### Crystals that contain zinc: mean nearest-neighbour distance, elastic constant C44 and Debye temperature

Each row of the table belongs to one of 9 crystals that contain zinc and shows its mean nearest-neighbour distance, elastic constant C44 and Debye temperature, as UPET calculates them with PET-OMat-S.

| crystal | structure | mean nearest-neighbour distance (Å) | C44 (GPa) | elastic Debye temperature (K) |
|---|---|---|---|---|
| YZn | CsCl type | 3.100 | 39 | 282 |
| LaZnAg | P-6m2 | 2.931 | 18 | 177 |
| HgZnTe2 | P6_3mc | 2.732 | 15 | 162 |
| MgZn2Cd3S6 | P3m1 | 2.455 | 19 | 267 |
| ZnCuS2 | P-4m2 | 2.293 | 30 | 275 |
| MnZn6O8 | Fm-3m | 2.058 | 66 | 463 |
| ZnCdF4 | I4_1/a | 2.025 | 13 | 234 |
| TiZnO3 | R-3 | 1.917 | 26 | 462 |
| VZn2BO6 | R3 | 1.665 | 26 | 498 |

The Debye temperature ranges from 162 K for HgZnTe2 to 498 K for VZn2BO6. In most cases, a crystal with a higher elastic constant C44 also shows a higher Debye temperature.

YZn runs against this tendency: its elastic constant C44 is higher than that of VZn2BO6 (39 GPa against 26 GPa), yet its Debye temperature is lower (282 K against 498 K). If we average over the 3 crystals that contain oxygen, we obtain a Debye temperature of 474 K. The remaining crystals give 233 K.